Calculated with WC in Quantum ESPRESSO 7.5, the Fermi velocity, net spin moment per atom and density of states near the Fermi level of 14 crystals that contain cobalt are collected in the table below. All calculations use structures previously relaxed with PBE. The mean atomic mass is not a calculated result but follows from the formula.

```
crystal	structure	mean Fermi velocity (×10⁵ m/s)	net moment per atom (μB)	mean atomic mass (u)	DOS within 0.2 eV of the Fermi level (states/eV per atom)
MnFe2Co	P3m1	2.658	0.4	56	1.29
CoNi2Pt	P4mm	2.772	0.9	93	1.31
Co3Ru	P-6m2	2.840	1.1	69	1.19
FeCo3	P-6m2	2.721	1.8	58	0.98
Fe2CoPd	P4/mmm	3.413	1.9	69	0.68
Al2CoNi	P4/mmm	4.425	0.1	43	0.52
Co3Pd	R-3m	2.872	1.4	71	1.16
CoNiSi	half-Heusler	1.919	0.5	49	1.61
CoRh	WC type	3.669	1.3	81	1.06
Co3Pd	P-6m2	2.902	1.4	71	1.03
CoRh	CsCl type	2.974	1.6	81	1.50
CoCuAg2	P-6m2	4.152	0.5	85	0.79
CoPd	WC type	3.280	1.1	83	1.06
CoCu	WC type	3.205	0.8	61	1.02
```

As the density of states near the Fermi level increases, the Fermi velocity mostly decreases. Compare CoRh (CsCl type) with FeCo3: the density of states near the Fermi level is 1.50 states/eV per atom against 0.98 states/eV per atom, while the Fermi velocity is 2.974 ×10⁵ m/s against 2.721 ×10⁵ m/s, so CoRh (CsCl type) has the higher Fermi velocity despite the higher density of states near the Fermi level.